The table lists bulk modulus, maximum zone-centre phonon frequency without LO shift and elastic constant C44 for 13 crystals of three elements. All values were calculated with PET-OMat-S+D3(BJ) in UPET 0.3.1.

| crystal | structure | bulk modulus (GPa) | max. phonon at Γ, no LO shift (cm⁻¹) | C44 (GPa) |
|---|---|---|---|---|
| ZnGeN2 | R3m | 149.09 | 752 | 69.22 |
| Zn3HgS4 | P3m1 | 69.74 | 345 | 25.19 |
| Al4SbAs3 | P-43m | 67.33 | 386 | 46.27 |
| Ga3In2Sb5 | I-4m2 | 45.92 | 215 | 31.29 |
| ZnSnS3 | R-3 | 44.41 | 354 | 5.90 |
| HfTiS4 | P3m1 | 41.08 | 355 | 8.95 |
| Ba3Se2S | P-6m2 | 39.43 | 238 | 24.65 |
| Sn3Se5S | P31m | 38.60 | 279 | 9.49 |
| GaInS2 | P6_3mc | 31.90 | 318 | 8.23 |
| GaTlS2 | P-6m2 | 31.60 | 321 | 9.24 |
| Ga2TeSe | P-3m1 | 27.98 | 286 | 8.97 |
| HgPbSe2 | P3m1 | 26.86 | 168 | 4.74 |
| LuScCl6 | R3 | 14.87 | 308 | 4.78 |

ZnGeN2 has the highest bulk modulus in the table, 149.09 GPa. The lowest bulk modulus belongs to LuScCl6, with 14.87 GPa. A higher elastic constant C44 mostly goes with a higher bulk modulus. Compare GaTlS2 and ZnSnS3. For GaTlS2, the elastic constant C44 is 9.24 GPa, for ZnSnS3 it is 5.90 GPa. So the elastic constant C44 of GaTlS2 is higher. But the bulk modulus of GaTlS2, 31.60 GPa, is lower than that of ZnSnS3, 44.41 GPa. For the 3 crystals that contain zinc, the bulk modulus averages 87.75 GPa. For the remaining crystals it averages 36.56 GPa.